### A table of crystals of two elements with their Young's modulus, elastic constant C12 and degree of spin polarisation near the Fermi level

We calculated the Young's modulus, elastic constant C12 and degree of spin polarisation near the Fermi level of 6 crystals of two elements with r2SCAN in VASP, and the table collects the results.

```
crystal,Young's modulus (GPa),C12 (GPa),degree of spin polarisation (%)
VO2 (rutile),315.95,235.3,100.0
MnCo (CsCl type),286.33,144.6,81.8
MnAl2 (P4/mmm),169.37,-11.4,25.6
TiCu (CsCl type),128.52,121.8,11.4
NdS (rock salt),109.42,66.3,78.4
MnIn2 (P4/mmm),78.22,2.4,20.6
```

Of all entries, VO2 has the highest degree of spin polarisation near the Fermi level (100.0 %) and TiCu has the lowest (11.4 %). Crystals with a higher degree of spin polarisation near the Fermi level mostly have a higher Young's modulus as well. The tendency does not hold for NdS and MnAl2. Although NdS has the higher degree of spin polarisation near the Fermi level, 78.4 % compared with 25.6 %, its Young's modulus of 109.42 GPa is lower than the 169.37 GPa of MnAl2.